Data on crystals that contain oxygen: refractive index, birefringence and minimum direct gap

For 6 crystals that contain oxygen, the refractive index, birefringence and minimum direct gap given here were obtained from PBE+D3(BJ) calculations carried out with Quantum ESPRESSO 7.5. Before these calculations, all structures were relaxed with PBEsol.

```
crystal,structure,long-wavelength refractive index,"birefringence, extraordinary less ordinary index",minimum direct gap (eV)
La2O3,P-3m1,2.189,-0.0183,3.99
KClO3,R3m,1.565,-0.1238,5.06
LaIO,P4/nmm,2.202,-0.1619,3.33
KIO3,R3m,2.017,-0.1655,2.20
KBrO3,R3m,1.733,-0.1434,3.59
LaClO,P4/nmm,2.092,-0.0521,4.10
```

In general, a larger minimum direct gap goes along with a higher birefringence in this set. This is not without exceptions. KClO3, whose minimum direct gap of 5.06 eV is larger than that of La2O3 (3.99 eV), has a birefringence of -0.1238, which is lower than the -0.0183 of La2O3. The birefringence is highest for La2O3, at -0.0183, and lowest for KIO3, at -0.1655. In the series KClO3 -0.1238, KBrO3 -0.1434, KIO3 -0.1655, each step down the group brings a decrease in the birefringence.